Results for point defects in crystals that contain sulfur: defect formation energy and gap between filled and empty levels

The table below contains 8 point defects in crystals that contain sulfur, together with their defect formation energy and gap between filled and empty levels as calculated in GPAW with PBE+D3(BJ).

| crystal | crystal structure | defect | defect formation energy (eV) | gap between filled and empty levels (eV) |
|---|---|---|---|---|
| MoTeS | P-3m1 | Mo vacancy (next to 6 S), cell of 35 atoms | 5.927 | 0.00 |
| ZrSnS4 | P-3m1 | S-on-Sn antisite, cell of 24 atoms | 2.818 | 0.79 |
| Sn2SeS3 | P3m1 | S-on-Sn antisite (site 2 of 4), cell of 36 atoms | 2.215 | 0.77 |
| GaSBr | Pmmn | Br interstitial, cell of 25 atoms | 2.028 | 0.00 |
| Mo2Te2SeS | P3m1 | Cu interstitial, cell of 25 atoms | 1.315 | 0.00 |
| ZrHf2Se3S3 | P3m1 | Cu interstitial, cell of 37 atoms | 0.359 | 0.00 |
| Zr2Hf2SnS10 | P-3m1 | Zr-on-Hf antisite, cell of 45 atoms | 0.036 | 0.76 |
| PtSnSe2S2 | P2/m | S-on-Se antisite, cell of 24 atoms | -0.168 | 0.38 |

The mean gap between filled and empty levels is 0.68 eV for the 4 crystals that contain tin and 0.00 eV for the others. In this set of crystals, the gap between filled and empty levels does not follow the defect formation energy in any recognizable way. The defects are neutral, and their energies refer to atoms exchanged with the pure elements.